## Crystals that contain nickel and their computed density, net spin moment per atom and mean nearest-neighbour distance

The table below lists 10 crystals that contain nickel together with their density, net spin moment per atom and mean nearest-neighbour distance, all of which were calculated with PBEsol in GPAW 26.7.0.

| crystal | structure | density (g/cm³) | net moment per atom (μB) | mean nearest-neighbour distance (Å) |
|---|---|---|---|---|
| NiF3 | R-3 | 4.52 | 0.25 | 1.8427 |
| TiNiO3 | R-3 | 5.22 | 0.40 | 1.9063 |
| MnFe2NiB4 | Pm | 7.09 | 0.40 | 1.9504 |
| CoNi2 | fluorite | 7.85 | 1.07 | 2.2966 |
| ZrCo6NiGe5 | P-6m2 | 8.80 | 0.07 | 2.4215 |
| FeCoNi | C2/m | 8.92 | 1.60 | 2.4520 |
| TiCrCoNiSb2 | R3m | 7.77 | 0.50 | 2.4612 |
| Al3CoNi2 | P4/mmm | 6.12 | 0.05 | 2.4695 |
| MnFeNi2 | I-4m2 | 8.42 | 1.76 | 2.4750 |
| CoNiPt2 | Cm | 16.28 | 0.81 | 2.5677 |

A general trend links the two properties, in that a higher density usually comes with a larger mean nearest-neighbour distance. CoNi2 and Al3CoNi2 run against this tendency. CoNi2 has the higher density (7.85 g/cm³ against 6.12 g/cm³), while its mean nearest-neighbour distance of 2.2966 Å is smaller than the 2.4695 Å of Al3CoNi2. Of all the crystals in the table, CoNiPt2 has the largest mean nearest-neighbour distance, at 2.5677 Å, whereas NiF3 has the smallest mean nearest-neighbour distance, at 1.8427 Å.